Computed mean nearest-neighbour distance and maximum atomic spin moment of selected crystals that contain bismuth

For 9 crystals that contain bismuth, the mean nearest-neighbour distance and maximum atomic spin moment were calculated with VASP at the rev-vdW-DF2 level and are given in the table.

| crystal | structure | mean nearest-neighbour distance (Å) | max. spin moment of an atom (μB) |
|---|---|---|---|
| MnBiSO2 | Pmm2 | 2.156 | 2.936 |
| MnGeBi2Te5 | P3m1 | 2.988 | 4.150 |
| MnBi2P2I2 | R-3m | 2.887 | 4.064 |
| MnBiO3 | C2/m | 1.950 | 2.525 |
| MnBi2Te2S2 | R3m | 2.818 | 4.210 |
| AlCoBi2O6 | Pmm2 | 1.931 | 2.819 |
| MnBiO3 | R3c | 2.062 | 3.638 |
| MnBi2Te4 | R-3m | 2.995 | 4.164 |
| MnBi2Te2Se2 | R3m | 2.887 | 4.200 |

There is a tendency for the mean nearest-neighbour distance to be larger in crystals whose maximum atomic spin moment is larger. The trend is broken by MnBi2Te2S2 and MnGeBi2Te5. With 4.210 μB, MnBi2Te2S2 has a larger maximum atomic spin moment than MnGeBi2Te5 with 4.150 μB, but the mean nearest-neighbour distance of MnBi2Te2S2 (2.818 Å) is smaller than that of MnGeBi2Te5 (2.988 Å). With 2.995 Å, MnBi2Te4 has the largest mean nearest-neighbour distance in the table, while AlCoBi2O6 has the smallest, 1.931 Å.